The table lists the band gaps of 8 crystals of space group I4_1/amd that contain oxygen, calculated with MS2 in VASP 6.6.1. Before these calculations, the structures were relaxed with PBEsol. The mean atomic mass is not a calculated result. It follows from the chemical formula.

```
crystal  band gap (eV)  mean atomic mass (u)
BiVO4            2.707                 53.99
TiO2             2.509                 26.62
CdFe2O4          1.255                 41.16
CaFe2O4          1.188                 30.82
NaCr2O4          0.000                 27.28
NaMo2O4          0.000                 39.84
TbVO4            0.000                 45.64
SbO2             0.000                 51.25
```

Across these crystals, the mean atomic mass varies without a clear dependence on the band gap.